For 14 point defects in crystals that contain nickel, I calculated the change in volume per atom and distance to the site's neighbours with PBEsol in VASP, and the results are in the table below.

| crystal | crystal structure | defect | change in volume (%) | mean distance to neighbours (Å) |
|---|---|---|---|---|
| FeNi3 | Cmmm | 4.17% Cu | 0.378 | 2.483 |
| NiSi | Pnma | 25% Ga, −0.5% biaxial strain in the (001) plane | 2.252 | 2.457 |
| NiSi2 | fluorite | 6.25% Co | −0.413 | 2.309 |
| Co2NiSi6 | P-3m1 | Li-doped, cell of 36 atoms | 0.668 | 2.372 |
| Al3Ni2Pt | Cmmm | 16.7% Ga | 0.176 | 2.717 |
| Cr3NiSb4 | P-3m1 | 25% As | −5.245 | 2.571 |
| Fe2Ni3Pt3 | P4mm | 16.7% Au | 3.542 | 2.648 |
| Fe2Ni9Pt | Cmmm | 11.1% Al | 1.764 | 2.508 |
| MgNiH2 | P4/mmm | Cd-doped, +1% biaxial strain in the (001) plane, cell of 32 atoms | 1.961 | 2.499 |
| Ni7Si4 | P-6m2 | Zn-doped, cell of 33 atoms | 0.824 | 2.316 |
| CoNi3Si8 | Pmmm | Sb-doped, cell of 24 atoms | 4.480 | 2.450 |
| Ni4Si3Ge | R3 | Sb-doped, cell of 32 atoms | 2.501 | 2.560 |
| ZrNi | Cmcm | 25% Mn | −0.523 | 2.662 |
| NiCu9Pt2 | P4/mmm | 5.56% Au | 2.032 | 2.583 |

I can't see any clear relation between the distance to the site's neighbours and the change in volume per atom in this table. Looking at change in volume per atom, Sb-doped CoNi3Si8 comes out highest at 4.480 % and Cr3NiSb4 with 25% As lowest at −5.245 %.